Calculations with TM in VASP 6.6.1 supply the minimum direct gap, electron affinity and ionisation energy of the 8 films that contain oxygen shown below. The crystal structures had previously been relaxed with HSE06, and these calculations were made on the relaxed structures.

```
crystal          crystal structure    film  minimum direct gap (eV)  electron affinity (eV)  ionisation energy (eV)
Ga2O3(010)                    Pbcn  10.0 Å                    1.187                     5.5                   6.686
GaBiTeO6(11-20)               P312   7.8 Å                    2.385                     4.7                   6.973
ZnSiO3(11-20)                  R-3   9.5 Å                    3.040                     4.1                   7.124
ScZrTaO6(100)               P4_2nm   9.6 Å                    3.670                     4.0                   7.639
NbGaO4(001)                   P2/c   7.4 Å                    2.834                     3.9                   6.740
SrTa2O6(11-20)               P-31m  10.6 Å                    4.249                     3.3                   7.551
CaSnO3(10-11)                  R-3  13.6 Å                    1.944                     3.2                   5.049
HfO2(110)                   P2_1/c  10.8 Å                    2.815                     3.1                   5.900
```

The values of ionisation energy lie between 5.049 eV, found for CaSnO3(10-11), and 7.639 eV, found for ScZrTaO6(100). Taken as a whole, the table shows a higher ionisation energy for crystals whose minimum direct gap is larger. Compare NbGaO4(001) and GaBiTeO6(11-20): the minimum direct gap is larger for NbGaO4(001) (2.834 eV against 2.385 eV), whereas the ionisation energy of NbGaO4(001) is lower (6.740 eV against 6.973 eV). This does not follow the tendency.